# Computed electronic permittivity and band gap for crystals that contain magnesium

This memo covers 6 crystals that contain magnesium. Their electronic permittivity and band gap come from SG4 calculations run in VASP and are given in the table that follows.

| crystal | structure | electronic relative permittivity | band gap (eV) |
|---|---|---|---|
| Mg2AlGa3O8 | R-3m | 3.54 | 3.5 |
| Ba2MgO3 | P-3m1 | 4.48 | 2.0 |
| Ca2MgO3 | P-3m1 | 3.77 | 3.9 |
| Mg2Al3GaO8 | R-3m | 3.25 | 4.4 |
| MgGeN2 | I-42d | 5.14 | 2.6 |
| MgCdSeS | Pmm2 | 5.49 | 1.6 |

The highest electronic permittivity in the table belongs to MgCdSeS, and the lowest electronic permittivity belongs to Mg2Al3GaO8. The table shows an inverse tendency between band gap and electronic permittivity. A larger band gap mostly comes with a lower electronic permittivity. A counterexample: Ca2MgO3 (band gap 3.9 eV, electronic permittivity 3.77) and Mg2AlGa3O8 (band gap 3.5 eV, electronic permittivity 3.54). The band gap of Ca2MgO3 is larger, yet its electronic permittivity is higher.